Table of density of states near the Fermi level, change in volume per atom and distance to the site's neighbours for point defects in crystals that contain indium

The table below gives the density of states near the Fermi level, change in volume per atom and distance to the site's neighbours of 12 point defects in crystals that contain indium. I calculated all values with r2SCAN in GPAW.

| crystal | crystal structure | defect | DOS within 0.4 eV of the Fermi level (states/eV per atom) | change in volume (%) | mean distance to neighbours (Å) |
|---|---|---|---|---|---|
| InTl | R-3m | 25% Cd | 0.423 | −3.5 | 3.3606 |
| GaInTe2 | R-3m | 12.5% As | 0.335 | −3.3 | 2.8266 |
| In2Ag | I4/mcm | 25% Cd | 0.366 | −1.5 | 3.3493 |
| Ti2InC | P6_3/mmc | 25% Ag | 0.454 | −1.4 | 3.0297 |
| KIn6Au4 | P-6m2 | 16.7% Cd | 0.319 | −0.4 | 2.9000 |
| AlInCu | Ima2 | 25% Zn | 0.310 | −0.2 | 2.7732 |
| GaIn2Te3 | P-3m1 | 12.5% Sn | 0.411 | 0.8 | 3.1112 |
| In2PTe | R-3m | Se-doped, cell of 28 atoms | 0.224 | 1.3 | 2.9220 |
| InAu2Sb | Pmmn | 25% Pb | 0.380 | 1.7 | 2.9933 |
| La2In8Co | P4/mmm | 12.5% Pb | 0.495 | 1.7 | 3.3869 |
| Ga2InBi2Sb | P3m1 | Pb-doped, cell of 24 atoms | 0.141 | 3.2 | 3.0015 |
| RbIn6Ag4 | P-6m2 | 25% Hg | 0.329 | 3.6 | 3.0091 |

Where one crystal has a higher density of states near the Fermi level than another, its distance to the site's neighbours is in most cases larger too. GaInTe2 with 12.5% As does not fit this tendency: its density of states near the Fermi level is higher than that of Pb-doped Ga2InBi2Sb (0.335 states/eV per atom against 0.141 states/eV per atom), yet its distance to the site's neighbours is smaller (2.8266 Å against 3.0015 Å). At 0.495 states/eV per atom, the density of states near the Fermi level of La2In8Co with 12.5% Pb is the highest in the set. The lowest density of states near the Fermi level belongs to Pb-doped Ga2InBi2Sb, with 0.141 states/eV per atom.